The table below lists the calculated Young's modulus and c-axis Drude plasma energy of 10 crystals of space group P-3m1 that contain carbon, obtained with PBEsol in VASP 6.6.1.

\begin{tabular}{lrr}
\hline
crystal & Young's modulus (GPa) & c-axis Drude plasma energy (eV) \\
\hline
HfV2C3 & 508 & 3.657 \\
Ti3C2N & 501 & 4.371 \\
Ti3CN2 & 498 & 6.668 \\
Hf3C2N & 487 & 4.511 \\
HfW2C3 & 480 & 5.547 \\
HfTi2C3 & 447 & 3.747 \\
HfNb2CN2 & 444 & 6.865 \\
Zr3C2N & 440 & 4.263 \\
HfMo2C3 & 387 & 4.361 \\
Zr2PC & 184 & 3.618 \\
\hline
\end{tabular}

Among these crystals, HfV2C3 has the highest Young's modulus at 508 GPa, while Zr2PC has the lowest at 184 GPa. No obvious connection between the Young's modulus and the c-axis Drude plasma energy emerges from these values. The Young's modulus of HfTi2C3, 447 GPa, is close to that of HfNb2CN2, 444 GPa. Their c-axis Drude plasma energy values, however, are clearly apart (3.747 eV for HfTi2C3 and 6.865 eV for HfNb2CN2). When a single element is replaced by the next heavier member of its group, the Young's modulus does not change in one direction (Ti3C2N 501 GPa, Zr3C2N 440 GPa, Hf3C2N 487 GPa).